Given: the volumes per atom of 8 crystals that contain phosphorus, as calculated with PBE+D3 in GPAW 26.7.0. Only the mean atomic mass is taken from the formula. The calculations do not supply it.

```
crystal,structure,volume per atom (Å³),mean atomic mass (u)
GaAlP2,P3m1,20.770,39.7
Ga2AsP,P2/m,22.370,61.3
Ga2In2SbP3,Cmm2,25.286,73.0
Ga3Sb2P,Imm2,26.209,80.6
LaP,rock salt,27.078,84.9
In2AsP,P-4m2,27.177,83.9
In4SbAs2P,Pm,29.440,95.2
Ga2In2Sb3P,Amm2,29.785,95.7
```

The largest volume per atom belongs to Ga2In2Sb3P, at 29.785 Å³, and the smallest volume per atom to GaAlP2, at 20.770 Å³. As a tendency, the volume per atom is larger where the mean atomic mass is higher. Compare LaP and In2AsP: LaP has the higher mean atomic mass (84.9 u, 83.9 u), but the smaller volume per atom (27.078 Å³, 27.177 Å³). For the 4 crystals that contain indium, the mean volume per atom is 27.922 Å³. For the rest it is 24.107 Å³.